## Debye temperature and elastic constant C44 for crystals that contain oxygen

This section collects Debye temperature and elastic constant C44 for 13 crystals that contain oxygen. All values are my own PET-OMat-S results from UPET.

| crystal | structure | elastic Debye temperature (K) | C44 (GPa) |
|---|---|---|---|
| CdCu3O4 | Pm-3m | 277.67 | 26.7 |
| Ba2LaNbO6 | Fm-3m | 353.62 | 27.3 |
| Ba2HgTeO6 | Fm-3m | 281.66 | 36.7 |
| BaTiFe2O6 | R3 | 468.96 | 37.1 |
| MnAs2O6 | P-31m | 536.16 | 41.0 |
| NbPbO3 | cubic perovskite | 375.49 | 41.4 |
| Ca3TaO4 | Pm-3m | 467.09 | 47.8 |
| CoO | rock salt | 513.79 | 66.9 |
| ScGaIn2O6 | P-6m2 | 478.58 | 73.3 |
| Ba2MnTeO6 | Fm-3m | 417.37 | 73.8 |
| ScFe2RuO6 | R3 | 520.76 | 74.6 |
| CrFeO3 | R32 | 661.12 | 100.8 |
| SiO2 | rutile | 1129.81 | 228.8 |

Crystals with a higher Debye temperature mostly have a higher elastic constant C44 as well. The tendency does not hold for MnAs2O6 and Ba2MnTeO6. Although MnAs2O6 has the higher Debye temperature, 536.16 K compared with 417.37 K, its elastic constant C44 of 41.0 GPa is lower than the 73.8 GPa of Ba2MnTeO6.